Work function and density of states near the Fermi level of films with (010) faces, as calculated

The table below lists 17 films with (010) faces with their work function and density of states near the Fermi level. All of these values come from revPBE calculations run in SIESTA. These calculations use structures that were relaxed with a different method, PBEsol.

\begin{tabular}{lrrrr}
\hline
crystal & crystal structure & film & work function (eV) & DOS within 0.2 eV of the Fermi level (states/eV per atom) \\
\hline
ZrHfTiN3(010) & Imm2 & 6.7 Å & 2.05 & 0.3 \\
ZrPtSi2(010) & Pmc2\_1 & 13.8 Å & 2.28 & 0.6 \\
Ca2CuO3(010) & Immm & 3.8 Å & 3.50 & 0.6 \\
RhPbBi(010) & Ima2 & 10.1 Å & 3.59 & 0.7 \\
Ni2SiGe(010) & Pmc2\_1 & 11.3 Å & 3.99 & 0.5 \\
PdPtSiGe(010) & Pmc2\_1 & 12.2 Å & 4.02 & 0.4 \\
Al2CoNi(010) & Pmc2\_1 & 14.8 Å & 4.04 & 0.6 \\
Mn2CoNiP2(010) & P2\_1/m & 5.1 Å & 4.25 & 0.7 \\
TaWMo2Si8(010) & Cmm2 & 7.9 Å & 4.25 & 0.4 \\
Rh2Sn(010) & Pnma & 6.3 Å & 4.26 & 1.0 \\
CoCu3Ag(010) & Imm2 & 3.6 Å & 4.28 & 0.9 \\
PtGe2(010) & Pnnm & 9.3 Å & 4.44 & 0.6 \\
Ag2Te(010) & P2\_1/c & 8.8 Å & 4.49 & 0.1 \\
Si4GeC(010) & Imm2 & 5.5 Å & 4.59 & 0.3 \\
WP2(010) & Cmc2\_1 & 11.1 Å & 4.72 & 0.4 \\
Pt2SiGe(010) & P2\_1/m & 3.6 Å & 4.75 & 0.6 \\
Si4GeC3(010) & Cm & 4.8 Å & 4.80 & 0.3 \\
\hline
\end{tabular}

The work function is largest for Si4GeC3(010) (4.80 eV) and smallest for ZrHfTiN3(010) (2.05 eV). Knowing the work function of a crystal here doesn't let you guess its density of states near the Fermi level. There is no clear pattern between them. For TaWMo2Si8(010) and CoCu3Ag(010) the work function is almost equal, 4.25 eV versus 4.28 eV. The density of states near the Fermi level is not: 0.4 states/eV per atom versus 0.9 states/eV per atom.